**Band gaps of crystals of space group Cmc2_1**

Below are the band gaps of 8 crystals of space group Cmc2_1. They were calculated with r2SCAN. The program was GPAW 26.7.0. All structures had already been relaxed with PBEsol. This is a different method from the one used for the values. The formula of each crystal gives its mean atomic mass. No calculation is involved in that value.

```
crystal,mean atomic mass (u),band gap (eV)
AlGa2P3,43,1.92
Al3SbAs2,59,1.81
Ga3As2N,62,1.24
Ti2SeN2,41,1.08
Ba2InSbSe5,101,1.07
Ba2InSbTe5,128,0.84
In3AsP2,80,0.83
GeSnSe2,87,0.17
```

AlGa2P3 has the largest band gap in the table, at 1.92 eV. GeSnSe2 has the smallest, at 0.17 eV. In most cases, the crystal with the higher mean atomic mass has the smaller band gap. Al3SbAs2 and Ti2SeN2 form an exception. Al3SbAs2 has the higher mean atomic mass of the two, with 59 u against 41 u. Its band gap, however, is larger, with 1.81 eV against 1.08 eV. Of the crystals in the table, 3 contain selenium. For these, the band gap averages 0.77 eV. For the rest, it averages 1.33 eV.